## Computed density and formation energy across crystals of space group P3m1 that contain lead

Calculated values of density and formation energy are given for 13 crystals of space group P3m1 that contain lead. The calculations used PBE in VASP 6.6.1. Mean atomic masses are taken from the formulae, not from the calculations.

```
crystal,mean atomic mass (u),density (g/cm³),formation energy (eV/atom)
SnPbBi2,186,8.0,0.082
GePbBi2,174,8.2,0.182
SiPbBi2,163,9.1,0.312
GeSn2Pb4C,144,7.2,0.624
HgPbSeS,130,6.4,-0.266
SnPbSbN,115,7.9,0.199
Zn5PbTe5Se,104,5.6,-0.423
Zn3Pb5SeS7,96,5.5,-0.484
Si2Pb3C3,89,7.7,0.866
BaAl2SiPb,85,5.0,-0.152
BaCaAl4Si2Pb2,76,4.8,-0.144
BaTi3Pb2O9,56,7.1,-2.577
Li18Si3Pb5,48,4.4,-0.249
```

Of all the entries, SiPbBi2 has the highest density, at 9.1 g/cm³. The lowest density, 4.4 g/cm³, is found for Li18Si3Pb5. On the whole, the density rises with the mean atomic mass.

HgPbSeS and Si2Pb3C3 run against this: HgPbSeS has the higher mean atomic mass (130 u against 89 u), yet its density is lower, 6.4 g/cm³ against 7.7 g/cm³. Volume per atom explains it: 33.63 Å³ for HgPbSeS against 19.24 Å³ for Si2Pb3C3. As density is mean atomic mass divided by that volume, this outweighs the heavier atoms of HgPbSeS. Crystals that contain bismuth (3 in the table) average 8.4 g/cm³ in density, and the rest 6.2 g/cm³.